Listed below are 8 films that contain yttrium with their surface energy and mean nearest-neighbour distance, as obtained from MACE-MPA-0+D3(BJ) calculations in MACE 0.3.16.

\begin{tabular}{lrrrr}
\hline
crystal & crystal structure & film & surface energy (J/m²) & mean nearest-neighbour distance (Å) \\
\hline
YTaO4(001) & P2\_1 & 16.1 Å & 2.117 & 2.0361 \\
YCrO3(100) & Pnma & 11.1 Å & 1.809 & 2.0254 \\
Ba2YTaO6(110) & Fm-3m & 9.0 Å & 1.601 & 2.1623 \\
YNiBi(110) & half-Heusler & 13.5 Å & 1.441 & 2.7357 \\
YSc2N3(010) & Immm & 4.6 Å & 1.409 & 2.1532 \\
Y2Sc2InN5(110) & I4mm & 7.0 Å & 1.379 & 2.2318 \\
YScInN3(010) & Imm2 & 4.7 Å & 1.320 & 2.2534 \\
YN(001) & rock salt & 4.9 Å & 1.255 & 2.2444 \\
\hline
\end{tabular}

Crystals with a higher surface energy tend to have a smaller mean nearest-neighbour distance. An exception is YNiBi(110): its surface energy is higher than that of Y2Sc2InN5(110) (1.441 J/m² against 1.379 J/m²), but its mean nearest-neighbour distance is larger (2.7357 Å against 2.2318 Å). Mean surface energy: 1.842 J/m² for the 3 crystals that contain oxygen, 1.361 J/m² for the rest.